**Results for crystals of two elements: bulk modulus, elastic constant C44, Debye temperature and volume per atom**

The table lists 10 crystals of two elements with their bulk modulus, elastic constant C44, Debye temperature and volume per atom. All values were calculated with PET-MAD-S 1.6 in UPET.

```
crystal,bulk modulus (GPa),C44 (GPa),elastic Debye temperature (K),volume per atom (Å³)
BaIn3 (Cu3Au type),31.07,22.9,181.72,31.1
Li2La (P6/mmm),18.50,8.8,192.78,26.5
ZnTe (rock salt),55.47,29.2,249.32,23.5
Zn2Ge (antifluorite),69.14,31.7,251.98,17.8
Nb2Mo (P-3m1),135.90,47.8,267.79,17.3
Cu3Ge (Cu3Au type),119.73,50.7,305.22,12.4
Nb2Ru (I4/mmm),178.08,80.6,359.57,16.6
NbMo2 (P-3m1),163.90,83.7,367.23,16.5
InC (rock salt),141.15,50.6,390.85,13.7
Al2O3 (R-3c),238.59,141.2,1015.09,8.5
```

The volume per atom spans a range from 8.5 Å³ for Al2O3 to 31.1 Å³ for BaIn3. The volume per atom and the Debye temperature tend to move in opposite directions. Where the volume per atom is larger, the Debye temperature is mostly lower. Not every pair follows this. NbMo2 has a volume per atom of 16.5 Å³, and Cu3Ge one of 12.4 Å³. The Debye temperature of NbMo2 is higher, however, at 367.23 K compared with 305.22 K.